## Ionisation energy, electron affinity and band gap of films with (100) faces

The following table gives the ionisation energy, electron affinity and band gap of 8 films with (100) faces, as calculated with vdW-DF-C09 in SIESTA. The crystal structures had been relaxed beforehand with PBEsol.

| crystal | crystal structure | film | ionisation energy (eV) | electron affinity (eV) | band gap (eV) |
|---|---|---|---|---|---|
| RbLiSe(100) | P4/nmm | 20.5 Å | 3.785 | 1.5 | 2.28 |
| SrHfO3(100) | I4/mcm | 11.4 Å | 5.919 | 1.9 | 4.01 |
| CuAgS(100) | Cmcm | 3.9 Å | 5.392 | 2.8 | 2.59 |
| SnPb3Te2Se2(100) | C2/m | 14.4 Å | 3.929 | 3.5 | 0.38 |
| YNbO4(100) | P2_1 | 15.3 Å | 6.710 | 4.2 | 2.48 |
| Ba2SnPbO6(100) | – | 9 Å, O at the surface | 5.758 | 5.4 | 0.33 |
| SiGeO4(100) | P-42_1m | 4.3 Å | 8.644 | 5.6 | 3.04 |
| VSnO4(100) | Cmmm | 13.0 Å | 6.621 | 6.4 | 0.25 |

The ionisation energy ranged from 3.785 eV for RbLiSe(100) to 8.644 eV for SiGeO4(100). A tendency was apparent for the electron affinity to be larger in crystals whose ionisation energy was higher. This did not hold for SrHfO3(100) and SnPb3Te2Se2(100). The ionisation energy of SrHfO3(100), 5.919 eV, exceeded that of SnPb3Te2Se2(100), 3.929 eV, but the electron affinity of SrHfO3(100) was smaller, at 1.9 eV against 3.5 eV.